Computed density and lattice parameter a for crystals of the CsCl type

For 12 crystals of the CsCl type, the density and lattice parameter a given below were calculated with revPBE in VASP 6.6.1. The mean atomic mass requires no calculation, since the formula alone fixes it.

```
crystal,mean atomic mass (u),density (g/cm³),a (Å)
NaCl,29,2.1,3.58
ScAl,36,3.0,3.40
AgCl,72,5.6,3.49
AlNi,43,5.8,2.91
TiNi,53,6.4,3.02
AlRu,64,7.8,3.02
PbS,120,7.9,3.69
HoSe,122,8.4,3.65
PbTe,167,8.4,4.04
BiS,121,8.5,3.62
PbSe,143,8.5,3.82
YHg,145,9.1,3.76
```

Crystals with a higher mean atomic mass tend to have a larger lattice parameter a as well. The trend does not hold for AlRu relative to NaCl. The mean atomic mass is higher for AlRu (64 u) than for NaCl (29 u), while the lattice parameter a is smaller for AlRu (3.02 Å) than for NaCl (3.58 Å).

revPBE usually gives volumes slightly larger than measured, and therefore densities slightly too low.